Each of the 9 magnesium vacancies in the table was calculated with MACE-MPA-0 using MACE 0.3.16, and the columns give their maximum shift of a host atom and defect formation energy.

```
crystal    crystal structure                                                                   defect  max. shift of a host atom (Å)  defect formation energy (eV)
Mg14SiBi                Amm2                               Mg vacancy (site 1 of 7), cell of 31 atoms                          0.048                          0.81
MgCu2            cubic Laves                                             Mg vacancy, cell of 23 atoms                          0.253                          1.58
MgTe                wurtzite  Mg vacancy, −0.75% biaxial strain in the (0001) plane, cell of 35 atoms                          0.149                          2.17
Mg4TeSe3                  Cm                               Mg vacancy (site 1 of 4), cell of 31 atoms                          0.321                          3.08
Mg2SeS                   R3m                      Mg vacancy (next to 3 S and 1 Se), cell of 31 atoms                          0.111                          4.77
Mg2SiGeN4                I-4                               Mg vacancy (site 2 of 2), cell of 39 atoms                          0.229                          5.63
MgCdCl4                    –                                      Mg vacancy, sheet, cell of 23 atoms                          0.535                          6.51
MgO2                    Pa-3                                             Mg vacancy, cell of 23 atoms                          0.185                          6.98
MgIn2O4               spinel                                             Mg vacancy, cell of 27 atoms                          0.126                          8.06
```

If the crystals are sorted by maximum shift of a host atom, their defect formation energy shows no clear pattern. Of the crystals listed, the Mg vacancy in MgCdCl4 has the largest maximum shift of a host atom, 0.535 Å, and the Mg vacancy in Mg14SiBi the smallest, 0.048 Å.